## Crystals that contain cadmium: mean nearest-neighbour distance and density

Below are the calculated mean nearest-neighbour distance and density of 12 crystals that contain cadmium. All values were obtained with PBE in GPAW.

| crystal | structure | mean nearest-neighbour distance (Å) | density (g/cm³) |
|---|---|---|---|
| Cd4SeS3 | Amm2 | 2.58 | 4.85 |
| Ti2CdHg | Heusler | 2.90 | 9.01 |
| Cd2SnS3 | I4/mmm | 2.73 | 5.52 |
| CdBiS2Br | C2/m | 2.66 | 5.94 |
| Cd6TeS5 | P3m1 | 2.58 | 4.86 |
| ZnCdHgTe3 | Cc | 2.74 | 6.24 |
| ZnCdSeS | I2_12_12_1 | 2.46 | 4.87 |
| CdHg3Te3S | Pmm2 | 2.74 | 6.91 |
| Ba3Cd2As4 | C2/m | 2.92 | 5.65 |
| Cd3TeSeS | P3m1 | 2.67 | 5.26 |
| LiY3Cd2Pd2 | R-3m | 2.90 | 6.17 |
| ZnCdHgTe3 | Cm | 2.74 | 6.24 |

Ba3Cd2As4 shows the largest mean nearest-neighbour distance, 2.92 Å, while ZnCdSeS shows the smallest mean nearest-neighbour distance, 2.46 Å. Where the density is higher, the mean nearest-neighbour distance is usually larger as well. CdHg3Te3S and Ba3Cd2As4 run against this tendency: CdHg3Te3S has the higher density (6.91 g/cm³ against 5.65 g/cm³), yet its mean nearest-neighbour distance is smaller (2.74 Å against 2.92 Å).